The table lists density and minimum optical phonon frequency for 13 crystals of space group P2_1/c. All values were calculated at the r2SCAN level with the unnamed plane-wave code.

```
crystal   density (g/cm³)  min. optical phonon at Γ (cm⁻¹)
CoAs2                 7.5                              106
GeO2                  4.1                              −55
ZrSiO4                5.0                              −97
HfGeO4                8.0                               62
ZrSnO4                6.1                               97
HfS2                  6.6                               74
SnO2                  6.0                             −135
TaNO                 10.9                              130
IrAs2                10.7                              105
La2YScO6              5.9                               87
CuP2                  4.3                               88
NbSbO4                5.5                               47
RhAs2                 8.0                              103
```

The highest density in the table belongs to TaNO, at 10.9 g/cm³. The lowest belongs to GeO2, at 4.1 g/cm³. The minimum optical phonon frequency tends to follow the density. Higher values of one mostly come with higher values of the other. The tendency does not hold for SnO2 compared with CuP2. SnO2 has the higher density, 6.0 g/cm³ against 4.3 g/cm³. Its minimum optical phonon frequency of −135 cm⁻¹ is still lower than the 88 cm⁻¹ of CuP2. The 3 crystals that contain arsenic have a mean density of 8.7 g/cm³. The others average 6.2 g/cm³. ZrSnO4 has a density of 6.1 g/cm³ and SnO2 one of 6.0 g/cm³. Their minimum optical phonon frequency values, 97 cm⁻¹ and −135 cm⁻¹, lie well apart. In this table, imaginary phonon frequencies are listed as negative numbers. Any such entry shows that the structure is unstable as given.